## Table of elastic constant C33, elastic constant C11, transverse speed of sound and density for crystals that contain aluminium

Here 15 crystals that contain aluminium are listed with elastic constant C33, elastic constant C11, transverse speed of sound and density. These values were calculated in UPET 0.3.1 with PET-OMat-S.

```
crystal     structure  C33 (GPa)  C11 (GPa)  transverse speed of sound (km/s)  density (g/cm³)
BaAlAg2          R-3m      62.23         79                             1.677              5.8
Al5NiPt           R3m     190.50        141                             2.302              6.2
LiAlGe         P4/nmm      69.81         82                             2.491              3.2
Al3NiPtIr        P4mm     214.69        260                             2.517             10.8
Al2TlP3         I-4m2      97.67        126                             2.972              4.2
Al2NiRh          P3m1     317.95        211                             3.148              6.5
Al2CoNi           R3m     306.32        186                             3.177              5.5
Al4CoNiCu2     P4/mmm     161.59        176                             3.186              5.9
Y3AlInN5          R3m     308.23        282                             3.452              6.1
Al5As3P2          R3m     147.46        137                             3.667              3.1
Ce2AlFeO6      P4/mmm     239.31        228                             3.674              6.7
Sc5Al2InN8      I-4m2     190.24        238                             3.763              3.8
InAlN2           R-3m     422.20        374                             4.239              6.6
Ti4AlGeC2       P-6m2     298.65        289                             4.787              4.8
GaAlN2          P-4m2     270.94        367                             4.991              4.6
```

The transverse speed of sound ranges from 1.677 km/s for BaAlAg2 to 4.991 km/s for GaAlN2. A higher elastic constant C11 mostly goes with a higher transverse speed of sound. This is a tendency, not a strict rule. Compare Al3NiPtIr with Al5As3P2. The elastic constant C11 of Al3NiPtIr is higher: 260 GPa against 137 GPa. The transverse speed of sound of Al3NiPtIr is lower: 2.517 km/s against 3.667 km/s. Split the table by whether the crystals contain nitrogen. The 4 that do have a mean transverse speed of sound of 4.111 km/s. The others have a mean of 3.054 km/s.